**Calculated densities of states at the Fermi level of crystals that contain titanium**

Listed here are 7 crystals that contain titanium together with their densities of states at the Fermi level, which were computed with PW91 using FLEUR MaX-R8.1. The crystal structures used here had been relaxed beforehand with PBEsol. The column of mean atomic masses is taken from the formulas and does not come from the calculations.

```
crystal,DOS at the Fermi level (states/eV per atom),mean atomic mass (u)
Ti2FeSe2S2 (C2/m),0.523,53.4
TiMo3N4 (P-6m2),0.463,49.0
Ti2NiSe2S2 (C2/m),0.327,53.8
TiNbPb2Se6 (P-3m1),0.201,102.9
Ca2TiNbSe6 (P-3m1),0.177,69.5
Sr2TiNbSe6 (P-3m1),0.156,79.0
Ba2TiNbSe6 (P-3m1),0.134,88.9
```

Of all the crystals in the table, Ti2FeSe2S2 shows the highest density of states at the Fermi level (0.523 states/eV per atom) and Ba2TiNbSe6 the lowest (0.134 states/eV per atom). The mean atomic mass and the density of states at the Fermi level tend to move in opposite directions: where the mean atomic mass is higher, the density of states at the Fermi level is mostly lower. TiNbPb2Se6 and Sr2TiNbSe6 go against this: TiNbPb2Se6 has the higher mean atomic mass of the two (102.9 u against 79.0 u), yet its density of states at the Fermi level is higher (0.201 states/eV per atom against 0.156 states/eV per atom). Among the 4 crystals that contain niobium, the density of states at the Fermi level averages 0.167 states/eV per atom, whereas the others give a mean of 0.438 states/eV per atom. In the series Ca2TiNbSe6 0.177 states/eV per atom, Sr2TiNbSe6 0.156 states/eV per atom, Ba2TiNbSe6 0.134 states/eV per atom, each step down the group brings a decrease in the density of states at the Fermi level. Ti2FeSe2S2 and Ti2NiSe2S2 have nearly the same mean atomic mass, 53.4 u and 53.8 u, but clearly different values of the density of states at the Fermi level, 0.523 states/eV per atom and 0.327 states/eV per atom.